### Distance to the site's neighbours and change in volume per atom in point defects in crystals that contain silicon, calculated values

Calculated data: distance to the site's neighbours and change in volume per atom of 6 point defects in crystals that contain silicon. Method: SOGGA. Program: VASP.

| crystal | crystal structure | defect | mean distance to neighbours (Å) | change in volume (%) |
|---|---|---|---|---|
| CoSi | P2_13 | 25% Be | 2.4754 | -3.10 |
| Si | Cmcm | Ni-doped, cell of 36 atoms | 2.2435 | -1.26 |
| Mn3Si | Fm-3m | 16.7% Co | 2.3990 | -0.96 |
| HfSiO4 | I4_1/amd | Pd-doped, cell of 48 atoms | 2.2220 | -0.13 |
| SiB3 | Imma | Se-doped, cell of 64 atoms | 2.0551 | 0.95 |
| Si3N4 | P31c | Zn-doped, cell of 28 atoms | 1.9136 | 2.47 |

A larger distance to the site's neighbours mostly goes with a smaller change in volume per atom in this table. Compare Mn3Si with 16.7% Co with Ni-doped Si. Mn3Si with 16.7% Co has the larger distance to the site's neighbours (2.3990 Å against 2.2435 Å), but its change in volume per atom is larger (-0.96 % against -1.26 %). The distance to the site's neighbours of CoSi with 25% Be is 2.4754 Å, the largest here. The distance to the site's neighbours of Zn-doped Si3N4 is 1.9136 Å, the smallest here.